### Lattice parameter a and density in a set of crystals with the half-Heusler structure that contain silicon

For 12 crystals with the half-Heusler structure that contain silicon, the lattice parameter a and density were obtained from vdW-DF-cx calculations carried out with SIESTA, and the results are collected in the following table. The column for mean atomic mass follows from the formula of each crystal and does not depend on the calculations.

| crystal | a (Å) | density (g/cm³) | mean atomic mass (u) |
|---|---|---|---|
| HfPtSi | 6.0652 | 11.957 | 133.9 |
| NiIrSi | 5.5182 | 11.028 | 93.0 |
| NiPtSi | 5.5777 | 10.789 | 94.0 |
| HfNiSi | 5.7516 | 9.260 | 88.4 |
| ZrPtSi | 6.0991 | 9.204 | 104.8 |
| TiPtSi | 5.8708 | 8.897 | 90.3 |
| CoRuSi | 5.4733 | 7.619 | 62.7 |
| NiPdSi | 5.5609 | 7.462 | 64.4 |
| NbRhSi | 5.8757 | 7.331 | 74.6 |
| CoNiSi | 5.3237 | 6.414 | 48.6 |
| CoSiGe | 5.5097 | 6.340 | 53.2 |
| VCoSi | 5.3961 | 5.832 | 46.0 |

As a rule, those crystals whose lattice parameter a is larger also have a mean atomic mass that is higher. An exception is NbRhSi compared with NiIrSi. Its lattice parameter a is larger: 5.8757 Å versus 5.5182 Å. Its mean atomic mass is lower: 74.6 u versus 93.0 u.

The sequence TiPtSi 5.8708 Å, ZrPtSi 6.0991 Å, HfPtSi 6.0652 Å shows no steady trend in the lattice parameter a down the group. The 4 crystals that contain cobalt have a mean lattice parameter a of 5.4257 Å, compared with 5.7899 Å for the others. Of all the entries, ZrPtSi shows the largest lattice parameter a (6.0991 Å) and CoNiSi the smallest (5.3237 Å).